**Calculated density of states near the Fermi level and substitution energy of silicon-doped crystals**

Below are 10 silicon-doped crystals with their density of states near the Fermi level and substitution energy. Each value was computed in VASP at the r2SCAN level.

```
crystal   crystal structure                      defect  DOS within 0.4 eV of the Fermi level (states/eV per atom)  substitution energy (eV)
TiC               rock salt  Si-doped, cell of 54 atoms                                                        0.1                      3.49
CuAsS                  Pnma  Si-doped, cell of 24 atoms                                                        0.2                     -0.20
YAl3               P6_3/mmc  Si-doped, cell of 24 atoms                                                        0.3                     -0.03
Hf2TiCN2               P3m1  Si-doped, cell of 24 atoms                                                        0.3                      3.99
TiAlCo2             Heusler  Si-doped, cell of 32 atoms                                                        0.3                     -0.43
Cu3SbSe4              I-42m  Si-doped, cell of 32 atoms                                                        0.3                     -1.01
IrO2               P4_2/mnm  Si-doped, cell of 24 atoms                                                        0.4                     -4.87
InP               rock salt  Si-doped, cell of 32 atoms                                                        0.4                      0.53
AlPt3            Cu3Au type  Si-doped, cell of 32 atoms                                                        0.5                      1.43
Sc4GaPt3               R-3m  Si-doped, cell of 32 atoms                                                        0.6                      0.24
```

Of all entries, Si-doped Sc4GaPt3 shows the highest density of states near the Fermi level, 0.6 states/eV per atom. At the other end is Si-doped TiC, with 0.1 states/eV per atom. Sorting by density of states near the Fermi level does not sort the substitution energy in any clear way. Split the table by whether the crystals contain titanium. The 3 that do have a mean density of states near the Fermi level of 0.2 states/eV per atom. The others have 0.4 states/eV per atom.

The defects are neutral. Their energies are for atoms exchanged with the pure elements.